Table of minimum direct gaps for crystals of space group R3 that contain oxygen

I ran LDA calculations in Quantum ESPRESSO 7.5 for 8 crystals of space group R3 that contain oxygen, and the table gives the minimum direct gaps that came out of them. Before these calculations, I relaxed the crystal structures with PBE. Unlike the other columns, the mean atomic mass follows from the formula alone.

<table>
<tr><th>crystal</th><th>minimum direct gap (eV)</th><th>mean atomic mass (u)</th></tr>
<tr><td>Na3TaH6O7</td><td>4.4</td><td>21.64</td></tr>
<tr><td>Na3VH6O7</td><td>3.9</td><td>14.00</td></tr>
<tr><td>Na3NbH6O7</td><td>4.6</td><td>16.47</td></tr>
<tr><td>MgCdPb2O6</td><td>0.3</td><td>64.71</td></tr>
<tr><td>La5YO9</td><td>3.9</td><td>61.83</td></tr>
<tr><td>Ga3In3WO12</td><td>2.0</td><td>48.92</td></tr>
<tr><td>TaNbH2O6</td><td>2.9</td><td>37.19</td></tr>
<tr><td>Na3PH6O7</td><td>4.5</td><td>12.82</td></tr>
</table>

The minimum direct gap ranges from 0.3 eV for MgCdPb2O6 to 4.6 eV for Na3NbH6O7. As a tendency, the mean atomic mass falls as the minimum direct gap rises in this table.

Compare Na3TaH6O7 with Na3VH6O7. Although Na3TaH6O7 has the larger minimum direct gap, 4.4 eV against 3.9 eV, its mean atomic mass of 21.64 u is higher than that of Na3VH6O7, 14.00 u. The mean minimum direct gap is 4.3 eV for the 4 crystals that contain sodium and 2.3 eV for all other crystals here. Going down a group does not change the minimum direct gap in one direction here: Na3VH6O7 3.9 eV, Na3NbH6O7 4.6 eV, Na3TaH6O7 4.4 eV. Calculations of this kind do not show whether all of these crystals can be made, and some of them exist only on paper.